Calculated volume per atom and formation energy for crystals that contain chlorine

So what's in the table: 8 crystals that contain chlorine, with volume per atom and formation energy for each, worked out using PBEsol+D3 in SIESTA 5.4.2.

```json
[
  {"crystal": "Cs3BrCl2", "structure": "P-3m1", "volume per atom (Å³)": 42.46, "formation energy (eV/atom)": -2.3290},
  {"crystal": "Rb2SnCl6", "structure": "Fm-3m", "volume per atom (Å³)": 28.36, "formation energy (eV/atom)": -1.7879},
  {"crystal": "Cd2PCl", "structure": "P3m1", "volume per atom (Å³)": 26.18, "formation energy (eV/atom)": -0.3310},
  {"crystal": "Rb3BrCl2", "structure": "P-3m1", "volume per atom (Å³)": 36.83, "formation energy (eV/atom)": -2.2486},
  {"crystal": "K2AgSbCl6", "structure": "Fm-3m", "volume per atom (Å³)": 27.72, "formation energy (eV/atom)": -1.5550},
  {"crystal": "MgCdCl4", "structure": "P2/m", "volume per atom (Å³)": 22.69, "formation energy (eV/atom)": -1.6510},
  {"crystal": "Rb4Cl3F", "structure": "Pm-3m", "volume per atom (Å³)": 32.34, "formation energy (eV/atom)": -2.3807},
  {"crystal": "CsKAgSbCl6", "structure": "F-43m", "volume per atom (Å³)": 28.25, "formation energy (eV/atom)": -1.6264}
]
```

Crystals with a higher formation energy mostly have a smaller volume per atom. One exception is K2AgSbCl6 against MgCdCl4: K2AgSbCl6 has the higher formation energy (-1.5550 eV/atom versus -1.6510 eV/atom), but its volume per atom is larger, 27.72 Å³ versus 22.69 Å³. The largest volume per atom in the table belongs to Cs3BrCl2, at 42.46 Å³, and the smallest to MgCdCl4, at 22.69 Å³.